For 19 crystals of three elements, the elastic constant C44, volume per atom and shear modulus were calculated with MACE-MPA-0 using MACE 0.3.16, and the results are collected in the following table.

```
crystal            C44 (GPa)  volume per atom (Å³)  shear modulus (GPa)
Na6GeSe (P-6m2)         6.65                27.139                  6.5
Mg2Zn3Se5 (R3m)        17.63                25.114                 21.5
MgZnS2 (R3m)           19.38                21.696                 23.8
SrCd2P2 (P-3m1)        27.32                24.350                 29.3
Pb5SeS4 (R-3m)         35.25                27.844                 24.1
CaZrSb2 (R-3m)         43.25                28.269                 31.6
Sc3PO7 (R3m)           48.45                13.491                 34.0
Mg2Sc6N (Fm-3m)        52.97                21.477                 26.0
Sc3PbB (Pm-3m)         53.86                20.590                 56.5
Ce2AsP (R-3m)          63.58                25.367                 46.0
YCo3Ir2 (P6/mmm)       67.58                15.458                 71.1
Ta3GaRu2 (P4/mmm)      69.40                16.380                 71.7
TaMnFe4 (P-6m2)        74.48                12.524                 82.4
ScAgSi (P-62m)         76.71                17.954                 62.4
PdPtSi (P3m1)          79.06                15.411                 56.5
NbSi4C5 (R3m)          81.68                11.375                103.2
CoNi2Mo2 (I4mm)       104.33                12.755                 60.8
Zr4MoN5 (R-3m)        129.00                11.920                100.5
CrMo2N3 (P-3m1)       191.34                 9.508                191.4
```

At one end of the range lies CaZrSb2, with a volume per atom of 28.269 Å³. At the other lies CrMo2N3, with 9.508 Å³. A tendency can be seen for the volume per atom to be smaller in crystals whose shear modulus is higher. An exception to the tendency is found in CaZrSb2 and Mg2Zn3Se5, where the shear modulus is higher for CaZrSb2 (31.6 GPa versus 21.5 GPa) while the volume per atom of CaZrSb2 is larger (28.269 Å³ versus 25.114 Å³). Another counterexample is provided by Ce2AsP and Mg2Sc6N. With 46.0 GPa, Ce2AsP has a higher shear modulus than Mg2Sc6N, which has 26.0 GPa, but the volume per atom of Ce2AsP, 25.367 Å³, is larger than that of Mg2Sc6N, 21.477 Å³. A mean volume per atom of 26.699 Å³ is found for the 3 crystals that contain selenium, compared with 17.408 Å³ for the others.